## Degree of spin polarisation near the Fermi level and formation energy for crystals of space group P4mm

The table below gives calculated degree of spin polarisation near the Fermi level and formation energy for 7 crystals of space group P4mm, obtained with PBEsol as implemented in VASP. The column giving mean atomic mass is obtained from each formula and is not an outcome of the calculations.

| crystal | degree of spin polarisation (%) | mean atomic mass (u) | formation energy (eV/atom) |
|---|---|---|---|
| Na2Mn2AsP | 14.6 | 44 | -0.37 |
| Al3CoNiRh | 12.0 | 50 | -0.78 |
| MnFeCoNi | 13.6 | 57 | 0.00 |
| FeCo2Ni3 | 66.5 | 58 | 0.00 |
| Cd2Co3Ni3N2 | 26.8 | 61 | -0.12 |
| CrFeCu2Sb2 | 44.4 | 80 | 0.25 |
| Co3Ni3Pt2 | 57.7 | 93 | -0.07 |

At 66.5 %, the degree of spin polarisation near the Fermi level of FeCo2Ni3 is the highest in the table, whereas that of Al3CoNiRh, at 12.0 %, is the lowest. Crystals with a higher mean atomic mass generally also have a higher degree of spin polarisation near the Fermi level, although the pattern is not without exceptions. One counter-example is CrFeCu2Sb2, whose mean atomic mass of 80 u is higher than the 58 u of FeCo2Ni3. Even so, its degree of spin polarisation near the Fermi level is lower, at 44.4 % compared with 66.5 %. Although their mean atomic mass is almost identical, 57 u for MnFeCoNi and 58 u for FeCo2Ni3, the two differ markedly in degree of spin polarisation near the Fermi level: 13.6 % against 66.5 %.